### A look at density of states near the Fermi level and minimum optical phonon frequency in crystals that contain lanthanum

Using the unnamed code and PBEsol, we calculated the density of states near the Fermi level and minimum optical phonon frequency for 7 crystals that contain lanthanum, and the table shows the results.

```
crystal             DOS within 0.2 eV of the Fermi level (states/eV per atom)  min. optical phonon at Γ (cm⁻¹)
LaMg2TaO6 (P4/mmm)                                                      0.226                             -336
LaIrSi3 (I4mm)                                                          0.324                              116
LaMgBN (P4/nmm)                                                         0.342                               98
LaAl3Pd2 (P6/mmm)                                                       0.463                              113
La2MnCoO6 (R-3)                                                         0.530                               40
LaAl2As2 (P-3m1)                                                        0.586                              102
La2Pd2Bi (P4/mbm)                                                       0.673                               52
```

Knowing the minimum optical phonon frequency of a crystal here tells you little about its density of states near the Fermi level. Phonon frequencies below zero in the table are really imaginary ones, listed as negative numbers for convenience. Wherever they appear, the structure as given is not stable.